**Calculated band gaps of crystals of space group Pm that contain selenium**

Listed below are the band gaps of 14 crystals of space group Pm that contain selenium, as obtained from calculations at the PBEsol level with GPAW. The geometries were taken from an earlier relaxation with rev-vdW-DF2. The mean atomic mass is determined by the formula of each crystal and is therefore independent of the calculations.

| crystal | mean atomic mass (u) | band gap (eV) |
|---|---|---|
| Ge4SeS3 | 58.21 | 0.89 |
| Ge3SnTe2Se2 | 93.72 | 0.00 |
| MnGe3Se3S | 67.73 | 0.00 |
| WMoTe3Se | 123.59 | 0.68 |
| WMoTe2Se2 | 115.49 | 0.89 |
| MoSn3Te2Se6 | 98.43 | 0.00 |
| Ti2W2Te6SeS | 111.67 | 0.00 |
| Sn2Pb2Te3Se | 139.20 | 0.37 |
| HfPtSe2S2 | 99.27 | 0.46 |
| Ge3SnSe2S2 | 69.83 | 0.70 |
| W2Mo2Te6SeS | 119.68 | 0.60 |
| Pb4TeSe2S | 143.30 | 0.34 |
| Ge2Sn2Te3Se | 105.56 | 0.15 |
| Ge8Se7S | 72.87 | 0.62 |

Within this set, the mean atomic mass offers no reliable guide to the band gap.